This table lists the electron affinity, band gap and ionisation energy of 13 films that contain tellurium. All values were calculated with HSE06 in the unnamed code. The structures used here are not relaxed with the same method. They were relaxed earlier with PBEsol.

| crystal | crystal structure | film | electron affinity (eV) | band gap (eV) | ionisation energy (eV) |
|---|---|---|---|---|---|
| CdCu2SiTe4(100) | I-42m | 15.2 Å | 4.66 | 1.1 | 5.76 |
| RhAsTe(001) | – | 12 Å, As at the surface | 4.55 | 0.6 | 5.11 |
| Rh4SbAs3Te4(001) | – | 12 Å, Sb at the surface | 4.49 | 0.6 | 5.12 |
| Nb2Te3(010) | C2/m | 3.6 Å | 4.41 | 0.6 | 5.05 |
| Rh4BiAs3Te4(001) | – | 12 Å, Bi at the surface | 4.28 | 0.5 | 4.73 |
| ZrInAgTe3(010) | P2_1/m | 4.1 Å | 4.10 | 1.6 | 5.72 |
| ZnHgTeSe(11-20) | R3m | 8.6 Å | 4.05 | 1.7 | 5.78 |
| Sn2Pb3Te4Se(100) | I4mm | 8.9 Å | 3.91 | 0.8 | 4.74 |
| GeTe2O6(010) | P2_1/c | 13.8 Å | 3.79 | 3.9 | 7.67 |
| MgTe3(100) | P-42_1m | 3.9 Å | 3.74 | 1.6 | 5.36 |
| CdHgTeS(11-20) | R3m | 4.4 Å | 3.55 | 2.4 | 5.92 |
| Zn4HgTe2Se3(11-20) | R3m | 8.3 Å | 3.54 | 2.2 | 5.77 |
| Hg2TeSe(11-20) | P3m1 | 4.5 Å | 3.48 | 2.2 | 5.71 |

The highest ionisation energy here is that of GeTe2O6(010), 7.67 eV, and the lowest is that of Rh4BiAs3Te4(001), 4.73 eV. Across the table, a larger band gap tends to go with a higher ionisation energy. Compare Sn2Pb3Te4Se(100) with RhAsTe(001). Although Sn2Pb3Te4Se(100) has the larger band gap (0.8 eV, against 0.6 eV), its ionisation energy of 4.74 eV is lower than the 5.11 eV of RhAsTe(001). Compare Hg2TeSe(11-20) with CdCu2SiTe4(100) as well: Hg2TeSe(11-20) has the larger band gap of the two, 2.2 eV against 1.1 eV, and still its ionisation energy, 5.71 eV, is lower than the 5.76 eV found for CdCu2SiTe4(100). Averaging the ionisation energy over the 3 crystals that contain arsenic gives 4.99 eV. The same average over the other crystals gives 5.75 eV.